**Density, formation energy and mean nearest-neighbour distance across crystals that contain tin**

Below are density, formation energy and mean nearest-neighbour distance of 10 crystals that contain tin. None of the values is measured. They were computed in VASP 6.6.1 with PBEsol. The mean atomic mass column needs no calculation. The formula alone fixes it.

| crystal | structure | density (g/cm³) | formation energy (eV/atom) | mean nearest-neighbour distance (Å) | mean atomic mass (u) |
|---|---|---|---|---|---|
| SnPb2Te2S | P-3m1 | 7.586 | -0.39 | 3.06 | 136.7 |
| Na2Sn5Bi | I4/mmm | 6.716 | -0.15 | 3.32 | 106.1 |
| YRu3Sn2 | P6/mmm | 9.171 | -0.11 | 2.73 | 104.9 |
| Cd2SnTeSe2 | P-3m1 | 6.913 | -0.40 | 2.90 | 104.8 |
| HfPtSn2Se8 | C2/m | 6.839 | -0.56 | 2.58 | 103.6 |
| Fe3Sn2 | R-3m | 8.702 | -0.05 | 2.57 | 81.0 |
| SnPbSb2Cl2O4 | Amm2 | 6.495 | -1.36 | 2.38 | 70.4 |
| Si3Ge3Sn2 | P3m1 | 4.594 | 0.10 | 2.46 | 67.4 |
| WSnS5 | I4mm | 3.710 | -0.05 | 2.31 | 66.1 |
| MoSn3S8 | R-3m | 4.327 | -0.41 | 2.49 | 59.0 |

The mean atomic mass and the density tend to rise together. Crystals with a higher mean atomic mass mostly have a higher density. Na2Sn5Bi goes against this trend. Its mean atomic mass is higher than that of Fe3Sn2, 106.1 u against 81.0 u. Yet its density is lower, 6.716 g/cm³ against 8.702 g/cm³.

Na2Sn5Bi has the heavier atoms. Yet Fe3Sn2 is the denser crystal. The atoms of Na2Sn5Bi occupy 26.2 Å³ each, against 15.5 Å³. Density is mass over volume per atom. The extra volume outweighs the extra mass. The density spans from 3.710 g/cm³ for WSnS5 to 9.171 g/cm³ for YRu3Sn2.